We calculated the defect formation energy and maximum gap near the Fermi level of 10 point defects in crystals that contain sodium with PBEsol in GPAW. The table gives the values.

| crystal | crystal structure | defect | defect formation energy (eV) | max. gap near the Fermi level (eV) |
|---|---|---|---|---|
| NaRhO2 | R-3m | Rh-on-Na antisite, −3% biaxial strain in the (0001) plane, cell of 28 atoms | 5.071 | 0.714 |
| Na2Sb4O11 | R-3c | O vacancy (site 3 of 3), cell of 33 atoms | 3.135 | 0.799 |
| Na2BrF | R-3m | Na interstitial, cell of 53 atoms | 1.899 | 3.095 |
| NaAg2IBr2 | P3m1 | Ag interstitial, cell of 25 atoms | 1.766 | 0.906 |
| NaSbTe2 | R-3m | Te interstitial, cell of 29 atoms | 1.574 | 0.580 |
| KNaMg2As2 | P4mm | Na-on-Mg antisite, cell of 24 atoms | 1.506 | 0.912 |
| Na2BrCl | P4/mmm | Li interstitial, cell of 33 atoms | 1.446 | 4.376 |
| Na2S | Pnma | Na vacancy (3-fold site), cell of 23 atoms | 1.191 | 2.297 |
| NaClO4 | Cmcm | O vacancy (site 2 of 2), cell of 35 atoms | 0.457 | 5.432 |
| KNaI2 | R-3m | K-on-Na antisite, cell of 28 atoms | −0.358 | 3.749 |

Across the table, the maximum gap near the Fermi level was generally smaller for crystals whose defect formation energy was higher. The O vacancy in Na2Sb4O11 did not follow this tendency. Its defect formation energy was higher than that of the Te interstitial in NaSbTe2 (3.135 eV against 1.574 eV), yet its maximum gap near the Fermi level was larger, at 0.799 eV against 0.580 eV. Likewise, the Na-on-Mg antisite in KNaMg2As2 had a maximum gap near the Fermi level of 0.912 eV while the Na interstitial in Na2BrF had one of 3.095 eV, which was larger, even though the Na interstitial in Na2BrF had the higher defect formation energy (1.899 eV against 1.506 eV). The maximum gap near the Fermi level ranged from 0.580 eV for the Te interstitial in NaSbTe2 to 5.432 eV for the O vacancy in NaClO4, so these two crystals had the smallest and the largest maximum gap near the Fermi level in the set. Defects carried no charge in these calculations. Their energies were referenced to the pure elements, which served as the source and sink of the exchanged atoms.